Calculated change in volume per atom, gap between filled and empty levels and distance to the site's neighbours for lead-doped crystals that contain sulfur

I calculated the change in volume per atom, gap between filled and empty levels and distance to the site's neighbours for 10 lead-doped crystals that contain sulfur with r2SCAN, using VASP 6.6.1, and put the results in the table below.

| crystal | crystal structure | defect | change in volume (%) | gap between filled and empty levels (eV) | mean distance to neighbours (Å) |
|---|---|---|---|---|---|
| TlBiSeS | R3m | Pb-doped, cell of 28 atoms | −0.2 | 0.000 | 3.116 |
| TlS | I4/mcm | Pb-doped, cell of 32 atoms | −2.2 | 0.000 | 3.295 |
| CoCu2SnS4 | I-42m | Pb-doped, cell of 32 atoms | 4.7 | 0.000 | 2.736 |
| Sr2SnS4 | Ama2 | Pb-doped, cell of 28 atoms | 0.4 | 2.135 | 2.502 |
| AlAgS2 | I-42d | Pb-doped, cell of 32 atoms | 3.4 | 0.154 | 2.660 |
| Ga2TeS2 | I4_1md | Pb-doped, cell of 30 atoms | 3.3 | 0.365 | 2.798 |
| InAgS2 | I-42d | Pb-doped, cell of 32 atoms | 3.5 | 0.000 | 2.833 |
| CdS | zinc blende | Pb-doped, cell of 32 atoms | 2.1 | 1.274 | 2.809 |
| LuScB2S6 | R-3 | Pb-doped, cell of 40 atoms | 1.4 | 0.000 | 2.819 |
| ZnAg2SnS4 | I-4 | Pb-doped, cell of 32 atoms | 0.8 | 0.516 | 2.532 |

With 2.502 Å and 2.532 Å, Pb-doped Sr2SnS4 and Pb-doped ZnAg2SnS4 are almost level in distance to the site's neighbours. Their gap between filled and empty levels is another matter: 2.135 eV against 0.516 eV. There is a general tendency for the gap between filled and empty levels to be smaller where the distance to the site's neighbours is larger, with some exceptions. One exception is Pb-doped CdS compared with Pb-doped AlAgS2: the distance to the site's neighbours of Pb-doped CdS is larger (2.809 Å against 2.660 Å), but its gap between filled and empty levels is larger, at 1.274 eV against 0.154 eV.